Data on crystals that contain niobium: maximum zone-centre phonon frequency without LO shift, birefringence and mean nearest-neighbour distance

For 8 crystals that contain niobium, the maximum zone-centre phonon frequency without LO shift, birefringence and mean nearest-neighbour distance given here were obtained from PBE calculations carried out with the unnamed plane-wave code. Some of the crystals considered here exist only on paper, and calculations of this kind cannot tell whether all of them can be made.

| crystal | structure | max. phonon at Γ, no LO shift (cm⁻¹) | birefringence, extraordinary less ordinary index | mean nearest-neighbour distance (Å) |
|---|---|---|---|---|
| Na3NbSe4 | I-43m | 289.0 | 0.000 | 2.67 |
| NbCu3Se4 | P-43m | 305.0 | 0.000 | 2.46 |
| NbCu3S4 | P-43m | 420.2 | 0.000 | 2.34 |
| KNbO3 | P4mm | 644.4 | −0.324 | 2.10 |
| Ba3MgNb2O9 | P-3m1 | 754.4 | −0.040 | 2.18 |
| Ba3Nb2ZnO9 | P-3m1 | 754.5 | −0.030 | 2.18 |
| Ba2YNbO6 | Fm-3m | 775.2 | 0.000 | 2.23 |
| Ba3CaNb2O9 | P-3m1 | 788.1 | −0.058 | 2.19 |

The mean nearest-neighbour distance and the birefringence tend to rise together: where the mean nearest-neighbour distance is larger, the birefringence is mostly higher too. The tendency does not hold for every pair. Ba3CaNb2O9 has the larger mean nearest-neighbour distance (2.19 Å against 2.18 Å for Ba3Nb2ZnO9), yet its birefringence of -0.058 is lower than that of Ba3Nb2ZnO9, at -0.030.